# Table of density, formation energy and mean nearest-neighbour distance: crystals that contain scandium

This table collects 8 crystals that contain scandium. Their density, formation energy and mean nearest-neighbour distance were calculated with SevenNet at the SevenNet-l3i5 level. Keep in mind that the mean atomic mass comes from the chemical formula, not from the calculations.

| crystal | mean atomic mass (u) | density (g/cm³) | formation energy (eV/atom) | mean nearest-neighbour distance (Å) |
|---|---|---|---|---|
| Gd4LuSc3O12 (P-1) | 57 | 7.2 | -3.51 | 2.149 |
| Sc2InN3 (C2/m) | 41 | 5.7 | -1.19 | 2.267 |
| YScO3 (P3m1) | 36 | 4.8 | -3.44 | 2.179 |
| ScPd2Sn (Heusler) | 94 | 8.7 | -0.87 | 2.855 |
| ScGaO3 (R-3) | 33 | 4.9 | -2.64 | 1.990 |
| YSc2GaN4 (R3m) | 38 | 5.3 | -1.37 | 2.259 |
| ScInN2 (R-3m) | 47 | 6.3 | -0.82 | 2.301 |
| Sc2AlBN4 (Pm) | 23 | 3.8 | -1.25 | 1.799 |

There is a general trend in the table for the mean nearest-neighbour distance to be larger where the formation energy is higher. One exception is Sc2AlBN4. Its formation energy is higher than that of YScO3 (-1.25 eV/atom against -3.44 eV/atom), yet its mean nearest-neighbour distance is smaller (1.799 Å against 2.179 Å). The formation energy spans from -3.51 eV/atom for Gd4LuSc3O12 up to -0.82 eV/atom for ScInN2.

The calculations do not tell us which of these crystals can be made, and a few of them have only been studied on paper.